# Debye temperature and longitudinal speed of sound of crystals of space group P-6m2

We calculated the Debye temperature and longitudinal speed of sound of 12 crystals of space group P-6m2. The method was PBE. The program was VASP. The results are collected in the table below. The column with the mean atomic mass needs no calculation. You can get it from the formula alone.

| crystal | mean atomic mass (u) | elastic Debye temperature (K) | longitudinal speed of sound (km/s) |
|---|---|---|---|
| Y2Te2O | 89.80 | 218.76 | 4.035 |
| LiInO2 | 38.44 | 431.47 | 5.916 |
| Al2InCuO4 | 37.04 | 575.06 | 6.942 |
| ZrHfN2 | 74.43 | 553.84 | 6.638 |
| ScV2BrN2 | 42.46 | 499.02 | 6.661 |
| Y2Te2S | 93.01 | 194.38 | 3.902 |
| BaLiBi | 117.75 | 181.06 | 2.969 |
| LiScO2 | 20.97 | 646.06 | 8.309 |
| Zr3MoN4 | 53.21 | 503.75 | 7.053 |
| Y2Te2Se | 102.40 | 171.69 | 3.640 |
| TaNbC2 | 74.47 | 487.70 | 6.408 |
| MgSc2SiO6 | 23.83 | 550.07 | 7.846 |

A pattern appears when we sort by Debye temperature. As the Debye temperature becomes higher, the longitudinal speed of sound mostly becomes higher. Some crystals may break the pattern. The trend has exceptions, and Al2InCuO4 and MgSc2SiO6 are one example. Al2InCuO4 has a higher Debye temperature than MgSc2SiO6 (575.06 K versus 550.07 K). Still, the longitudinal speed of sound of Al2InCuO4 is lower (6.942 km/s versus 7.846 km/s). The same kind of exception appears with ZrHfN2 and Zr3MoN4. With 553.84 K, ZrHfN2 has the higher Debye temperature of the two, since Zr3MoN4 has 503.75 K. Its longitudinal speed of sound, however, is lower. It is 6.638 km/s for ZrHfN2 and 7.053 km/s for Zr3MoN4. Consider Y2Te2O 218.76 K, Y2Te2S 194.38 K, Y2Te2Se 171.69 K. From one crystal to the next, one element is replaced by the next heavier one in its group. Each time, the Debye temperature decreases. Take the 3 crystals that contain yttrium. Their Debye temperature averages 194.94 K. The other crystals average 492.00 K. Let us start with the Debye temperature. LiScO2 has the highest Debye temperature in the table, at 646.06 K. Y2Te2Se has the lowest, at 171.69 K.